Using CP2K with PBEsol, the volume per atom and effective hole mass were computed for 8 crystals that contain tantalum. The table below summarises the results.

```
crystal             volume per atom (Å³)  hole mass (mₑ)
Sr2TaBiO6 (C2/m)                  14.862             0.5
TaSN (C2/m)                       18.542             1.0
TaCu3Te3Se (R3m)                  24.874             0.4
Ta3SbN4O4 (Cm)                    13.643             1.2
La3YTa2Nb2O16 (C2)                13.266             2.0
Ba2ScTaO6 (P4/mmm)                13.909             1.6
TaCu3TeSe3 (R3m)                  23.043             0.5
CaTa2SnO7 (Imma)                  13.197             0.9
```

Crystals with a larger volume per atom tended to have a smaller effective hole mass. This tendency did not hold for Ba2ScTaO6 and CaTa2SnO7. Although Ba2ScTaO6 had the larger volume per atom (13.909 Å³ against 13.197 Å³), its effective hole mass of 1.6 mₑ was larger than the 0.9 mₑ of CaTa2SnO7. Averaged over the 5 crystals that contain oxygen, the effective hole mass was 1.2 mₑ, and over the remaining ones 0.6 mₑ.